### Table of formation energy and lattice parameter b for crystals of space group Fddd that contain tin

The values below were calculated, not measured. They cover formation energy and lattice parameter b for 7 crystals of space group Fddd that contain tin and were obtained with PBE in VASP. Mean atomic masses were taken from the formulas and were not a result of the calculations.

```
crystal,formation energy (eV/atom),b (Å),mean atomic mass (u)
MnSnAs,0.04,9.41,83
RbNi4Sn6,-0.11,9.73,94
VSn2,-0.05,9.50,96
VSnSb,-0.10,9.50,97
MnSnSb,0.04,9.60,98
ZrSn2,-0.43,9.69,110
NbSn2,-0.13,9.93,110
```

In most pairs of crystals, the one with the larger lattice parameter b had the lower formation energy. The comparison of MnSnSb with VSn2 ran the other way. With 9.60 Å against 9.50 Å, MnSnSb had the larger lattice parameter b, yet its formation energy of 0.04 eV/atom was higher than the -0.05 eV/atom of VSn2.